For 17 crystals of space group Cmcm, the table gives the density and volume per atom. These are calculated values, obtained with AM05 in VASP.

```
crystal   density (g/cm³)  volume per atom (Å³)
Re3B                19.44                12.158
ThPt                14.89                23.823
ThAu                14.23                25.027
ThRh                12.45                22.342
Pd                  11.65                15.164
ThGa4Co              9.17                17.200
ThAl                 8.30                25.901
AlCu2                6.95                12.274
Cs2PbO3              6.34                22.733
TlPbI3               6.34                41.496
Al2Ru                6.28                13.675
InPbI3               5.72                40.833
Rb2PbO3              5.69                20.727
ZrHfAl6              5.31                16.870
K2PbO3               4.82                19.150
Li9Sb2As             2.87                18.393
NaHO                 2.04                10.877
```

Knowing the density of a crystal here tells you little about its volume per atom, because the two do not track each other in any clear way. Density is the mean atomic mass divided by the volume per atom. With the mass in u and the volume in Å³, multiplying by 1.6605 gives g/cm³.

Of all entries, Re3B has the highest density (19.44 g/cm³) and NaHO has the lowest density (2.04 g/cm³). Along the series K2PbO3 4.82 g/cm³, Rb2PbO3 5.69 g/cm³, Cs2PbO3 6.34 g/cm³, only one element changes, moving down a group of the periodic table, and the density rises at every step. TlPbI3 and Al2Ru are almost equal in density, at 6.34 g/cm³ and 6.28 g/cm³. In volume per atom they are clearly apart, at 41.496 Å³ and 13.675 Å³.